Crystals of three elements: Young's modulus and mean nearest-neighbour distance

Here are 16 crystals of three elements together with their Young's modulus and mean nearest-neighbour distance. These values are calculated, not measured: the method is SevenNet-0, and the program is SevenNet.

```json
[
  {"crystal": "Cs3MgBr5 (I4/mcm)", "Young's modulus (GPa)": 10, "mean nearest-neighbour distance (Å)": 3.0483},
  {"crystal": "Ca3GeP (Pm-3m)", "Young's modulus (GPa)": 57, "mean nearest-neighbour distance (Å)": 2.9142},
  {"crystal": "Sr2I2O (Cmmm)", "Young's modulus (GPa)": 29, "mean nearest-neighbour distance (Å)": 2.9097},
  {"crystal": "AuPtSn8 (C222)", "Young's modulus (GPa)": 25, "mean nearest-neighbour distance (Å)": 2.8420},
  {"crystal": "ScVGe4 (F222)", "Young's modulus (GPa)": 91, "mean nearest-neighbour distance (Å)": 2.6951},
  {"crystal": "Zn3Te2Se (P3m1)", "Young's modulus (GPa)": 45, "mean nearest-neighbour distance (Å)": 2.5893},
  {"crystal": "NbWSi2 (Pmc2_1)", "Young's modulus (GPa)": 140, "mean nearest-neighbour distance (Å)": 2.5608},
  {"crystal": "Al5Cu4Ag (Cm)", "Young's modulus (GPa)": 62, "mean nearest-neighbour distance (Å)": 2.4895},
  {"crystal": "Mg5Cd3S8 (P-4)", "Young's modulus (GPa)": 52, "mean nearest-neighbour distance (Å)": 2.4847},
  {"crystal": "Ni4Si3Ge (P2_1/m)", "Young's modulus (GPa)": 100, "mean nearest-neighbour distance (Å)": 2.3121},
  {"crystal": "ZrHfN2 (P-6m2)", "Young's modulus (GPa)": 278, "mean nearest-neighbour distance (Å)": 2.2828},
  {"crystal": "Ca3MgO4 (P4/mmm)", "Young's modulus (GPa)": 173, "mean nearest-neighbour distance (Å)": 2.2563},
  {"crystal": "ZrAlC2 (R-3m)", "Young's modulus (GPa)": 270, "mean nearest-neighbour distance (Å)": 2.2352},
  {"crystal": "Al6P5N (C222)", "Young's modulus (GPa)": 96, "mean nearest-neighbour distance (Å)": 2.1950},
  {"crystal": "Ge5SnN8 (F-43m)", "Young's modulus (GPa)": 239, "mean nearest-neighbour distance (Å)": 1.9889},
  {"crystal": "ZnGeO3 (R-3)", "Young's modulus (GPa)": 100, "mean nearest-neighbour distance (Å)": 1.9236}
]
```

Reading down the Young's modulus column, ZrHfN2 has the highest value at 278 GPa, and Cs3MgBr5 has the lowest at 10 GPa. In most rows, the Young's modulus is lower when the mean nearest-neighbour distance is larger. This is a tendency rather than a strict rule. An exception appears with ZrHfN2 and ZnGeO3. Although ZrHfN2 has the larger mean nearest-neighbour distance (2.2828 Å against 1.9236 Å), its Young's modulus of 278 GPa is higher than the 100 GPa of ZnGeO3. Compare Ni4Si3Ge and ZrHfN2. Their mean nearest-neighbour distance is nearly the same (2.3121 Å and 2.2828 Å), but their Young's modulus differs clearly: 100 GPa against 278 GPa.